## Table of films that contain arsenic with computed band gap, electron affinity and ionisation energy

We computed band gap, electron affinity and ionisation energy with WC in PySCF for 6 films that contain arsenic, and the table gives the results. The structures used here had already been relaxed with r2SCAN.

```
crystal          crystal structure   film  band gap (eV)  electron affinity (eV)  ionisation energy (eV)
In3Sb2As(100)                I-4m2  9.0 Å            0.6                    3.93                   4.502
InAs(110)              zinc blende  8.6 Å            0.8                    3.95                   4.780
CdSnAs2(110)                 I-42d  8.7 Å            0.7                    4.16                   4.841
Al2SbAs(11-20)                 R3m  8.4 Å            0.9                    4.10                   4.990
AlTlAsP(11-20)                P3m1  8.2 Å            1.0                    4.10                   5.098
Al2InAs3(11-20)               P3m1  4.1 Å            1.9                    3.56                   5.413
```

The largest band gap in the table belongs to Al2InAs3(11-20) (1.9 eV), the smallest to In3Sb2As(100) (0.6 eV). The ionisation energy and the band gap move in the same direction for most of these crystals, with a higher ionisation energy generally meaning a larger band gap. The tendency does not hold for CdSnAs2(110) and InAs(110). The ionisation energy is 4.841 eV for CdSnAs2(110) and 4.780 eV for InAs(110), while the band gap is 0.7 eV and 0.8 eV respectively, so the band gap of CdSnAs2(110) is smaller.